The table below lists the maximum atomic spin moment and gap between filled and empty levels of 9 phosphorus-doped crystals, all calculated with HSE06@PBE in GPAW 26.7.0. The geometries were relaxed first, using PBE, and then kept fixed for these calculations.

| crystal | crystal structure | defect | max. spin moment of an atom (μB) | gap between filled and empty levels (eV) |
|---|---|---|---|---|
| SiO2 | C2 | P-doped, cell of 24 atoms | 0.312 | 2.824 |
| InHO2 | Pmn2_1 | P-doped, cell of 32 atoms | 0.290 | 1.649 |
| MgGe2O5 | Pc | P-doped, cell of 32 atoms | 0.287 | 1.666 |
| Ge2Se3S | C2 | P-doped, +2% biaxial strain in the (100) plane, cell of 36 atoms | 0.283 | 1.446 |
| GaInO3 | P6_3/mmc | P-doped, cell of 30 atoms | 0.274 | 1.145 |
| HfSn3O8 | Pmmm | P-doped, cell of 24 atoms | 0.271 | 1.262 |
| HfSnS4 | Imma | P-doped, cell of 24 atoms | 0.256 | 0.891 |
| CaS | R-3m | P-doped, +1.2% biaxial strain in the (111) plane, cell of 32 atoms | 0.243 | 1.076 |
| SrAg4PbO4 | C2 | P-doped, cell of 30 atoms | 0.168 | 0.905 |

P-doped SiO2 comes out with the largest gap between filled and empty levels in the table, 2.824 eV, while P-doped HfSnS4 has the smallest, 0.891 eV. When we compare the gap between filled and empty levels with the maximum atomic spin moment, we see that a larger gap between filled and empty levels usually comes with a larger maximum atomic spin moment.

P-doped MgGe2O5 and P-doped InHO2 depart from this pattern. The gap between filled and empty levels is larger for P-doped MgGe2O5 (1.666 eV) than for P-doped InHO2 (1.649 eV), yet the maximum atomic spin moment of P-doped MgGe2O5, at 0.287 μB, is smaller than the 0.290 μB found for P-doped InHO2. If we only looked at the gap between filled and empty levels, P-doped HfSnS4 and P-doped SrAg4PbO4 would seem alike (0.891 eV and 0.905 eV), but the maximum atomic spin moment separates them clearly (0.256 μB against 0.168 μB).